# Table of crystals with the cubic perovskite structure with their computed effective hole mass and band gap

For 7 crystals with the cubic perovskite structure we calculated the effective hole mass and band gap with PBE in FLEUR MaX-R8.1, and the table collects the results. Before any of this, the structures had already been relaxed with PBEsol.

| crystal | hole mass (mₑ) | band gap (eV) |
|---|---|---|
| PbTiO3 | 0.42 | 1.61 |
| CsCdCl3 | 0.58 | 1.84 |
| HfSnO3 | 0.38 | 1.76 |
| SrTiO3 | 1.17 | 1.89 |
| YAlO3 | 0.74 | 2.89 |
| TaAgO3 | 1.64 | 1.76 |
| CsPbCl3 | 0.18 | 1.94 |

In this table there is no clear connection between the effective hole mass and the band gap.